Calculations with PBE in VASP 6.6.1 gave the band gap and mean nearest-neighbour distance listed here for 8 crystals of three elements. No calculation is needed for the mean atomic mass, which follows from the formula.

| crystal | structure | band gap (eV) | mean nearest-neighbour distance (Å) | mean atomic mass (u) |
|---|---|---|---|---|
| SiCO4 | F-43m | 5.8 | 1.412 | 17.35 |
| BaBe3O4 | P-62c | 4.3 | 1.744 | 28.55 |
| YZrB4 | Immm | 0.0 | 2.114 | 37.23 |
| Al4P3N | P-43m | 0.6 | 2.138 | 26.86 |
| TlCu2S2 | I4/mmm | 0.0 | 2.558 | 79.12 |
| Cd2HgS3 | Imm2 | 0.5 | 2.574 | 86.93 |
| Ta2As3P | C2/m | 0.0 | 2.585 | 102.94 |
| NdSiGe | Imma | 0.0 | 2.664 | 81.65 |

A larger band gap is, as a rule, accompanied by a lower mean atomic mass. Cd2HgS3 departs from this pattern relative to YZrB4. Its band gap is larger, 0.5 eV against 0.0 eV, while its mean atomic mass is higher, 86.93 u against 37.23 u.